For 10 crystals that contain hafnium, we compute the minimum direct gaps with r2SCAN, using the unnamed plane-wave code, and collect the results in the table below. The crystal structures come from an earlier relaxation with PBEsol. Unlike the other columns, the mean atomic mass is not a calculated result but follows from the formula.

```
crystal        structure  minimum direct gap (eV)  mean atomic mass (u)
HfSe2             P2_1/c                     1.15                112.14
Hf2GeO6             Immm                     1.63                 58.40
Hf2TiGeO8           Pmm2                     1.93                 50.46
HfSn3O8             R-3m                     2.49                 55.22
ZrHf2Pb3O9          P4mm                     3.10                 80.92
Hf3SnO8             Pmm2                     3.48                 65.18
Zr2HfTiO8           C222                     3.49                 44.73
Hf4SiGeSn2O16      P-4m2                     3.96                 54.50
HfSiSnO6              P2                     4.06                 46.81
Ca3ZrHf2O9        P4/mmm                     4.37                 47.50
```

Of all the crystals here, Ca3ZrHf2O9 shows the largest minimum direct gap, at 4.37 eV, while HfSe2 shows the smallest minimum direct gap, at 1.15 eV. Crystals with a higher mean atomic mass tend to have a smaller minimum direct gap.

Hf3SnO8 does not follow this trend. Its mean atomic mass is higher than that of Hf2TiGeO8 (65.18 u against 50.46 u), but its minimum direct gap is larger (3.48 eV against 1.93 eV). If we split the table, the 3 crystals that contain zirconium reach a mean minimum direct gap of 3.65 eV, and the rest reach 2.67 eV. HfSn3O8 and Hf4SiGeSn2O16 have nearly the same mean atomic mass (55.22 u and 54.50 u), but their minimum direct gaps differ clearly (2.49 eV and 3.96 eV).